Crystals that contain aluminium: minimum direct gaps

For 14 crystals that contain aluminium I calculated the minimum direct gaps with HSEsol, using the unnamed plane-wave code. The results are in the table below. Before these calculations, the structures had been relaxed with PBEsol. Mean atomic masses are not from the calculations but from the formulas.

| crystal | structure | minimum direct gap (eV) | mean atomic mass (u) |
|---|---|---|---|
| AlInSbAs | P3m1 | 0.575 | 85 |
| AlGa2In3Sb6 | C2 | 0.594 | 103 |
| AlGa2In3As6 | C2 | 0.873 | 80 |
| Al2GaInBP5 | R3m | 0.882 | 40 |
| AlGa3Sb4 | R3m | 0.884 | 90 |
| Al2TeC | R3m | 1.072 | 48 |
| Al3In2Sb5 | R3m | 1.234 | 92 |
| Al4SbAsP2 | R3m | 1.360 | 46 |
| AlGa2In3P6 | C2 | 2.004 | 58 |
| Y3AlN4 | R-3m | 2.087 | 44 |
| Y3AlN4 | P3m1 | 3.097 | 44 |
| Sc2AlIn2N5 | Cm | 3.101 | 42 |
| TaAlO4 | Cmc2_1 | 4.771 | 45 |
| YAlSi2O7 | C2 | 6.635 | 26 |

As a rule, the larger the minimum direct gap, the lower the mean atomic mass, although the trend is not strict. One exception is AlGa2In3P6: its minimum direct gap is larger than that of Al2GaInBP5 (2.004 eV against 0.882 eV), yet its mean atomic mass is higher (58 u against 40 u). Al3In2Sb5 and AlGa2In3As6 likewise do not fit. Of the two, Al3In2Sb5 has the larger minimum direct gap, 1.234 eV as opposed to 0.873 eV, yet I get a mean atomic mass of 92 u for Al3In2Sb5, which is higher than the 80 u of AlGa2In3As6.